All values in the table below are results of calculations with r2SCAN+D3(BJ) in the unnamed plane-wave code. They give the band gap, density and mean nearest-neighbour distance of 14 crystals that contain yttrium.

```
crystal     structure  band gap (eV)  density (g/cm³)  mean nearest-neighbour distance (Å)
Th3Y       Cu3Au type            0.0            10.26                                 3.55
YI              P-3m1            0.0             5.04                                 3.11
YBr             P-3m1            0.0             4.59                                 2.91
YOs4Sb12         Im-3            0.0             9.52                                 2.67
LaYO3           P-6m2            2.2             4.46                                 2.33
YIn4N5           C2/m            0.9             7.96                                 2.30
YSc2InN4         P2/m            1.2             5.86                                 2.28
Y2O3            P-3m1            4.7             5.60                                 2.26
Y3Sc4GaN8        Pmmm            0.5             5.29                                 2.26
YIn3O6             R3            2.6             6.71                                 2.14
Y2Zr2O7         Fd-3m            3.4             5.47                                 2.13
NaYZr2O6         Amm2            4.1             4.68                                 2.08
YGa4N5           C2/m            2.0             6.97                                 2.06
LuYAl2O6         Imm2            5.1             6.93                                 1.94
```

Within this table, the density and the band gap show no clear relation. A similar density does not imply a similar band gap. For YGa4N5 and LuYAl2O6 the density is 6.97 g/cm³ and 6.93 g/cm³, while the band gap is 2.0 eV and 5.1 eV. The density ranges from 4.46 g/cm³ for LaYO3 to 10.26 g/cm³ for Th3Y.